Calculated density of states near the Fermi level and work function for films with (10-10) faces

This entry holds the density of states near the Fermi level and work function of 8 films with (10-10) faces, as calculated with LDA in SIESTA 5.4.2.

```
crystal           crystal structure                     film  DOS within 0.2 eV of the Fermi level (states/eV per atom)  work function (eV)
Ta2Nb3Mo4(10-10)                  –  12 Å, Ta at the surface                                                       0.88                3.57
YTaC2(10-10)                   R-3m                    4.7 Å                                                       0.84                3.77
NbMo2(10-10)                      –  12 Å, Mo at the surface                                                       0.73                3.81
TaN(10-10)                NiAs type                    5.1 Å                                                       0.53                4.43
TaMoN2(10-10)                 P-3m1                    7.4 Å                                                       0.39                4.44
NiSb(10-10)               NiAs type                    6.9 Å                                                       0.83                4.78
Cr3Te2Se(10-10)                   –  10 Å, Se at the surface                                                       0.68                4.80
Ta2NbPN2(10-10)                   –    9 Å, P at the surface                                                       0.50                4.93
```

The density of states near the Fermi level is highest for Ta2Nb3Mo4(10-10), with 0.88 states/eV per atom, and lowest for TaMoN2(10-10), with 0.39 states/eV per atom. On the whole, the work function falls as the density of states near the Fermi level rises: where the density of states near the Fermi level is higher, the work function is mostly smaller. NiSb(10-10) and TaN(10-10) go against this tendency. NiSb(10-10) has the higher density of states near the Fermi level (0.83 states/eV per atom against 0.53 states/eV per atom), yet its work function is larger (4.78 eV against 4.43 eV). A further exception is Cr3Te2Se(10-10) compared with TaMoN2(10-10). Although Cr3Te2Se(10-10) has a higher density of states near the Fermi level (0.68 states/eV per atom versus 0.39 states/eV per atom), its work function of 4.80 eV is larger than the 4.44 eV found for TaMoN2(10-10). YTaC2(10-10) and NiSb(10-10) have nearly the same density of states near the Fermi level (0.84 states/eV per atom and 0.83 states/eV per atom), but their work functions differ clearly, 3.77 eV against 4.78 eV. The 3 crystals that contain nitrogen have a mean density of states near the Fermi level of 0.47 states/eV per atom, the others one of 0.79 states/eV per atom.